Calculations with PBE+D3(BJ), performed in VASP, provide the electron affinity, surface energy and minimum direct gap of the 6 films with (110) faces gathered in the following table.

| crystal | crystal structure | film | electron affinity (eV) | surface energy (J/m²) | minimum direct gap (eV) |
|---|---|---|---|---|---|
| LiCl(110) | rock salt | 7.2 Å | 1.646 | 0.514 | 5.15 |
| GaAs(110) | zinc blende | 10.1 Å | 4.114 | 0.829 | 1.02 |
| AlN(110) | rock salt | 7.2 Å | 3.700 | 3.896 | 0.74 |
| ZnS(110) | zinc blende | 5.7 Å | 3.508 | 0.707 | 2.45 |
| AlSb(110) | zinc blende | 19.5 Å | 4.185 | 0.757 | 1.24 |
| ZnTe(110) | zinc blende | 10.9 Å | 3.408 | 0.466 | 1.71 |

Of all entries, AlN(110) shows the highest surface energy and ZnTe(110) the lowest. On the whole, the minimum direct gap is smaller where the surface energy is higher, although the trend is not strict. Among the departures from this tendency is LiCl(110). Its surface energy of 0.514 J/m² exceeds the 0.466 J/m² of ZnTe(110), whereas its minimum direct gap (5.15 eV) is larger than the 1.71 eV found for ZnTe(110).